The table below contains 7 crystals with the rock-salt structure, together with their heat capacity at 300 K and basal-plane Drude plasma energy as calculated in VASP with PBEsol.

| crystal | isobaric heat capacity at 300 K (J/(K·mol of atoms)) | basal-plane Drude plasma energy (eV) |
|---|---|---|
| ZrC | 18.94 | 3.180 |
| TiN | 18.71 | 7.891 |
| TaC | 18.58 | 8.298 |
| NbC | 18.77 | 7.585 |
| HfC | 18.94 | 3.508 |
| TiC | 17.12 | 3.576 |
| YP | 23.12 | 2.514 |

As a general tendency, the basal-plane Drude plasma energy is lower where the heat capacity at 300 K is higher. An exception is found in TiN and TiC: although the heat capacity at 300 K of TiN is higher (18.71 J/(K·mol of atoms) against 17.12 J/(K·mol of atoms)), its basal-plane Drude plasma energy is higher than that of TiC (7.891 eV against 3.576 eV).

Of all crystals listed, TaC has the highest basal-plane Drude plasma energy (8.298 eV), while YP has the lowest (2.514 eV). For ZrC and TiN, the heat capacity at 300 K is nearly equal (18.94 J/(K·mol of atoms) and 18.71 J/(K·mol of atoms)), while the basal-plane Drude plasma energy differs markedly (3.180 eV and 7.891 eV).